The table below lists band gap, mean nearest-neighbour distance, ionisation energy and electron affinity for 13 films with (001) faces that contain oxygen. These are calculated values, obtained with LDA using CP2K.

| crystal | crystal structure | film | band gap (eV) | mean nearest-neighbour distance (Å) | ionisation energy (eV) | electron affinity (eV) |
|---|---|---|---|---|---|---|
| CaMgZnO3(001) | – | 9 Å, Ca at the surface | 1.4 | 2.096 | 3.1 | 1.67 |
| NaSbO2(001) | C2/c | 8.7 Å | 1.6 | 2.053 | 4.8 | 3.19 |
| ZrSiO4(001) | – | 8 Å, O at the surface | 4.0 | 1.727 | 7.7 | 3.71 |
| CaMoO4(001) | I4_1/a | 5.7 Å | 3.5 | 1.860 | 7.6 | 4.09 |
| Al2Ge2O7(001) | C2/c | 13.7 Å | 3.7 | 1.722 | 8.1 | 4.42 |
| Zr3Si3Se4O8(001) | – | 8 Å, Se at the surface | 0.3 | 1.865 | 4.9 | 4.52 |
| MgZnCdO3(001) | – | 9 Å, Cd at the surface | 0.1 | 2.094 | 4.8 | 4.65 |
| TiO2(001) | I4_1/amd | 9.7 Å | 1.4 | 1.911 | 6.4 | 5.04 |
| Ti2SO3(001) | – | 9 Å, S at the surface | 1.8 | 1.886 | 7.2 | 5.33 |
| SnSO(001) | P2_13 | 8.6 Å | 0.6 | 2.111 | 6.1 | 5.50 |
| Ga2O3(001) | C2/m | 11.4 Å | 1.1 | 1.841 | 7.2 | 6.07 |
| GeO2(001) | rutile | 7.2 Å | 0.7 | 1.805 | 7.1 | 6.42 |
| SnO2(001) | Pbcn | 10.5 Å | 0.6 | 1.995 | 7.7 | 7.04 |

Crystals with a higher ionisation energy tend to have a smaller mean nearest-neighbour distance, though this is a tendency rather than a strict rule. SnO2(001) and GeO2(001) are a case where the trend breaks. Although SnO2(001) has the higher ionisation energy, at 7.7 eV versus 7.1 eV, its mean nearest-neighbour distance is larger, at 1.995 Å versus 1.805 Å. At the top end of the mean nearest-neighbour distance column sits SnSO(001) with 2.111 Å. At the bottom end sits Al2Ge2O7(001) with 1.722 Å.